## Calculated mean nearest-neighbour distance and formation energy of crystals of space group R-3m that contain phosphorus

Below are 13 crystals of space group R-3m that contain phosphorus. Their mean nearest-neighbour distance and formation energy were calculated with r2SCAN. The program was the unnamed code. Note the difference between the columns. The mean atomic mass follows from the formula, not from the calculations.

<table>
<tr><th>crystal</th><th>mean nearest-neighbour distance (Å)</th><th>mean atomic mass (u)</th><th>formation energy (eV/atom)</th></tr>
<tr><td>Al2SbP</td><td>2.63</td><td>52</td><td>-0.1467</td></tr>
<tr><td>SnP3</td><td>2.34</td><td>53</td><td>-0.0255</td></tr>
<tr><td>InP</td><td>2.39</td><td>73</td><td>-0.2484</td></tr>
<tr><td>KCd4P3</td><td>2.69</td><td>73</td><td>-0.3030</td></tr>
<tr><td>GaInP2</td><td>2.62</td><td>62</td><td>-0.0482</td></tr>
<tr><td>K4PCl</td><td>3.20</td><td>37</td><td>-0.9064</td></tr>
<tr><td>Na4HgP2</td><td>2.69</td><td>51</td><td>-0.4717</td></tr>
<tr><td>Ni3Sn2P2</td><td>2.34</td><td>68</td><td>-0.2184</td></tr>
<tr><td>Cd2PCl</td><td>2.74</td><td>73</td><td>-0.4976</td></tr>
<tr><td>Al2BiP</td><td>2.66</td><td>73</td><td>-0.0616</td></tr>
<tr><td>Cd6As3P</td><td>2.70</td><td>93</td><td>0.0065</td></tr>
<tr><td>K4PI</td><td>3.27</td><td>52</td><td>-0.8154</td></tr>
<tr><td>K4PBr</td><td>3.23</td><td>45</td><td>-0.8767</td></tr>
</table>

The formation energy ranges from -0.9064 eV/atom for K4PCl to 0.0065 eV/atom for Cd6As3P. Crystals with a larger mean nearest-neighbour distance mostly have a lower formation energy. Compare Cd6As3P with InP. Cd6As3P has a mean nearest-neighbour distance of 2.70 Å, InP one of 2.39 Å. Still, Cd6As3P has a higher formation energy, with 0.0065 eV/atom against -0.2484 eV/atom. Na4HgP2 (2.69 Å) and Al2BiP (2.66 Å) are close in mean nearest-neighbour distance. In formation energy they are far apart, at -0.4717 eV/atom and -0.0616 eV/atom.